Calculations with LDA in SIESTA 5.4.2 provided the formation energy, volume per atom and density of the 16 crystals that contain tin in the table. The column of mean atomic masses follows from the formulas and requires no calculation of the crystals.

```
crystal,structure,formation energy (eV/atom),volume per atom (Å³),mean atomic mass (u),density (g/cm³)
VMoSn2Se8,P2/m,-0.4174,22.28,84.67,6.311
Zn2GeSnAs4,I-4,-0.0773,23.64,77.72,5.460
TiTaSn2O6,Pmm2,-2.5916,12.39,56.22,7.537
InCuSn,Cm,0.1472,20.24,99.03,8.124
MgSn3O4,P4mm,-1.8413,16.62,55.55,5.551
PtSnSe4,P2_1/m,-0.3710,22.52,104.95,7.739
WSnO5,Pmn2_1,-2.1388,13.87,54.65,6.541
BeSnAs2,R3m,-0.0563,21.73,69.39,5.303
Ba3Sn2O7,I4/mmm,-2.7260,15.09,63.45,6.982
BaTiSnPbO6,F-43m,-2.7637,12.79,60.71,7.881
Mn6SiSnC2,P4/mmm,-0.1439,10.58,50.04,7.857
SnPb3O4,I4mm,-1.3834,18.78,100.54,8.888
SnPb2S3,I4/mmm,-0.6572,24.78,104.88,7.029
MoGeSnC,R3m,0.5884,17.20,74.83,7.224
Sn4TeSeS2,Pm,-0.4663,26.06,93.19,5.938
HfIn2Cu2SnO8,Imm2,-1.8329,12.42,55.85,7.469
```

The volume per atom tends to increase with the mean atomic mass: crystals whose mean atomic mass is higher mostly have a larger volume per atom. Although the mean atomic mass of SnPb3O4 (100.54 u) is higher than that of Zn2GeSnAs4 (77.72 u), the volume per atom of SnPb3O4 (18.78 Å³) is smaller than that of Zn2GeSnAs4 (23.64 Å³).